Calculated band gaps of crystals of space group P2_1 that contain oxygen

Below are the band gaps of 6 crystals of space group P2_1 that contain oxygen. They were calculated with HSE06. The program was VASP 6.6.1. The structures used here were not relaxed with the same method. Their relaxation had been done with PBE. The column for mean atomic mass needs no calculation. It is taken from the chemical formula.

```
crystal  band gap (eV)  mean atomic mass (u)
ZrHfO4           5.312                 55.62
SiGeN2O          5.241                 28.95
ZrTiO4           4.117                 33.85
HfTiO4           4.021                 48.39
AlPO4            7.197                 20.33
TiSiN2O          3.691                 23.99
```

Among these crystals, the band gap is largest for AlPO4 (7.197 eV). It is smallest for TiSiN2O (3.691 eV). Sorting these crystals by mean atomic mass gives no clear pattern in the band gap. Of the crystals in the table, 3 contain titanium. For these, the band gap averages 3.943 eV. For the rest, it averages 5.917 eV.